**The formation energy and mean nearest-neighbour distance of crystals that contain oxygen from calculation**

Using SevenNet, I obtained the formation energy and mean nearest-neighbour distance of 12 crystals that contain oxygen at the SevenNet-l3i5 level. These calculated values are listed in the table. The mean atomic mass is given for reference and comes from the chemical formula, not from any calculation.

| crystal | structure | formation energy (eV/atom) | mean atomic mass (u) | mean nearest-neighbour distance (Å) |
|---|---|---|---|---|
| Na4I2O | I4/mmm | -1.34 | 51.7 | 2.60 |
| Sr2OF2 | Cmmm | -3.21 | 45.8 | 2.48 |
| SbO2 | fluorite | -0.99 | 51.3 | 2.29 |
| Ba2ZrO4 | I4/mmm | -3.05 | 61.4 | 2.28 |
| CaSn2PbO6 | Fm-3m | -1.70 | 58.1 | 2.22 |
| ZrHf2NbO8 | Amm2 | -3.13 | 55.8 | 2.06 |
| Zn5CdO6 | P3m1 | -1.34 | 44.6 | 2.01 |
| Sc4Al3GaO12 | R3 | -3.05 | 26.1 | 1.97 |
| Cu7AgO4 | C2/m | -0.40 | 51.4 | 1.88 |
| SiGeO4 | P-42_1m | -2.09 | 27.5 | 1.80 |
| SiO2 | P4_32_12 | -2.79 | 20.0 | 1.62 |
| AlPO4 | I-4 | -2.67 | 20.3 | 1.57 |

In this table I find no clear relation between the mean atomic mass and the formation energy. The formation energy ranges from -3.21 eV/atom for Sr2OF2 to -0.40 eV/atom for Cu7AgO4.

I note that such calculations cannot tell whether each of these crystals can actually be made, and some exist only as hypothetical structures.